We list 9 crystals of space group Immm in the table below. Each row shows the shear modulus, maximum zone-centre phonon frequency without LO shift, bulk modulus and mean nearest-neighbour distance of one crystal. These values were computed with rigid-ion Morse in LAMMPS 22 Jul 2025.

| crystal | shear modulus (GPa) | max. phonon at Γ, no LO shift (cm⁻¹) | bulk modulus (GPa) | mean nearest-neighbour distance (Å) |
|---|---|---|---|---|
| BaSr4O5 | 38.19 | 458 | 70.73 | 2.57 |
| SrCa2O3 | 24.97 | 604 | 77.31 | 2.36 |
| Ca2ZnO3 | 65.41 | 556 | 128.25 | 2.23 |
| Mg4ZnO5 | 103.09 | 676 | 172.24 | 2.11 |
| SrZn2O3 | 59.79 | 644 | 124.65 | 2.10 |
| Zr3GeO8 | 115.90 | 1000 | 260.50 | 1.99 |
| SiSn3O8 | 114.55 | 932 | 226.13 | 1.92 |
| TiSi2GeO8 | 132.38 | 988 | 280.53 | 1.84 |
| Si3GeO8 | 147.95 | 1035 | 294.63 | 1.82 |

No crystal in the table has a mean nearest-neighbour distance above that of BaSr4O5, which is 2.57 Å. None has a mean nearest-neighbour distance below that of Si3GeO8, which is 1.82 Å. The table shows a tendency. The mean nearest-neighbour distance mostly falls as the bulk modulus grows. Ca2ZnO3 and SrZn2O3 form an exception. Ca2ZnO3 has the higher bulk modulus of the two, with 128.25 GPa against 124.65 GPa. Its mean nearest-neighbour distance, however, is larger, with 2.23 Å against 2.10 Å.